For 7 crystals of space group F-43m that contain oxygen, the table gives the minimum direct gap, density and lattice parameter a as calculated in the unnamed code at the LDA level.

| crystal | minimum direct gap (eV) | density (g/cm³) | a (Å) |
|---|---|---|---|
| LaHfAlPbO6 | 3.2 | 9.044 | 7.806 |
| LaZrAlPbO6 | 3.1 | 7.761 | 7.827 |
| LaTiAlPbO6 | 2.7 | 7.758 | 7.621 |
| BaNaTiBiO6 | 1.0 | 6.648 | 8.004 |
| BaSrTiSnO6 | 3.3 | 6.452 | 7.947 |
| HfGeO4 | 4.5 | 3.534 | 8.398 |
| HfSnO4 | 3.8 | 3.473 | 8.840 |

HfSnO4 has the largest lattice parameter a in the table, 8.840 Å, and LaTiAlPbO6 has the smallest lattice parameter a, 7.621 Å. Crystals with a higher density mostly have a smaller lattice parameter a. LaHfAlPbO6 and LaTiAlPbO6 run counter to this tendency. The density of LaHfAlPbO6 (9.044 g/cm³) exceeds that of LaTiAlPbO6 (7.758 g/cm³), whereas the lattice parameter a of LaHfAlPbO6 (7.806 Å) is larger than that of LaTiAlPbO6 (7.621 Å). For the 3 entries that contain lead, the mean lattice parameter a comes to 7.751 Å. The other entries average 8.297 Å.